Crystals of four elements: calculated effective electron mass and minimum direct gap

Using VASP 6.6.1, we computed the effective electron mass and minimum direct gap of 18 crystals of four elements at the rSCAN level. The results are listed in the table. All calculations were performed on structures that had previously been relaxed with r2SCAN. The column for the mean atomic mass contains values derived from the chemical formulae, not from the calculations.

```
crystal      structure  electron mass (mₑ)  mean atomic mass (u)  minimum direct gap (eV)
HfSi2CO8            P3                 0.7                    31                      5.4
Sr2ZrSnO6         I4/m                 0.5                    48                      4.7
SiGeN2O           P2_1                 0.4                    29                      4.4
SrCaZr2O6       P4/mmm                 0.5                    41                      4.2
SrCaSn2O6       P4/mmm                 0.2                    46                      3.3
BaZrAl2O6       P4/mmm                 0.7                    38                      2.5
HfSiSn2O8         Pmmm                 0.3                    48                      2.3
CsLaSn2O6       P4/mmm                 0.2                    61                      2.0
YScGaN3           Imm2                 0.4                    41                      2.0
LaZrNO2           Pmma                 0.6                    55                      1.7
Mg2CdGe3O6          Cm                 0.5                    40                      1.7
Ga2BAs2P          Imm2                 0.3                    55                      0.9
Al2Ga2SbP3          Pm                 0.3                    51                      0.9
Al2GaSb2As        Imm2                 0.2                    74                      0.9
AlGaIn6Se8        Amm2                 0.4                    89                      0.7
SrCaPCl         P4/mmm                 0.2                    49                      0.4
Al4GaSb2As3        R3m                 0.1                    65                      0.4
Al3Ga3Sb5As       P3m1                 0.1                    81                      0.4
```

The minimum direct gap and the mean atomic mass are inversely correlated: where the minimum direct gap is larger, the mean atomic mass is usually lower. This trend is not without exceptions. Sr2ZrSnO6 has a larger minimum direct gap than Mg2CdGe3O6 (4.7 eV against 1.7 eV), yet its mean atomic mass is higher (48 u against 40 u). Averaged over the 10 crystals that contain oxygen, the minimum direct gap is 3.2 eV, against 0.8 eV for the others.

It should be kept in mind that such calculations do not establish whether every one of these crystals can be synthesised, and several exist only on paper.